A table of degree of spin polarisation near the Fermi level and net spin moment per atom for crystals of space group P-3m1

We calculated the degree of spin polarisation near the Fermi level and net spin moment per atom for 6 crystals of space group P-3m1 and collected the results in the table below. The method was revPBE, and the program was FLEUR MaX-R8.1. Before these calculations, the crystal structures had been relaxed with PBE. The mean atomic mass in the table was not a result of the calculations. It followed directly from the chemical formula.

\begin{tabular}{lrrr}
\hline
crystal & degree of spin polarisation (\%) & net moment per atom (μB) & mean atomic mass (u) \\
\hline
MnCo2RuGe2 & 68.79 & 0.849 & 70 \\
MnCo2RuPb2 & 17.15 & 0.944 & 115 \\
Nb2CrWN4 & 4.60 & 0.145 & 60 \\
Ti2CrWN4 & 12.87 & 0.265 & 48 \\
CoAg & 49.28 & 0.844 & 83 \\
CoCu & 40.07 & 0.811 & 61 \\
\hline
\end{tabular}

When we sorted the crystals by net spin moment per atom, the degree of spin polarisation near the Fermi level mostly rose along with it: where the net spin moment per atom was larger, the degree of spin polarisation near the Fermi level was usually higher too. The trend did not hold for every pair. MnCo2RuPb2 had the larger net spin moment per atom (0.944 μB against 0.844 μB), yet its degree of spin polarisation near the Fermi level (17.15 %) was lower than that of CoAg (49.28 %). Looking down the degree of spin polarisation near the Fermi level column, we found the largest value for MnCo2RuGe2 (68.79 %) and the smallest for Nb2CrWN4 (4.60 %).

Whether all of these crystals can be made was not something these calculations revealed. Some of them are found only on paper.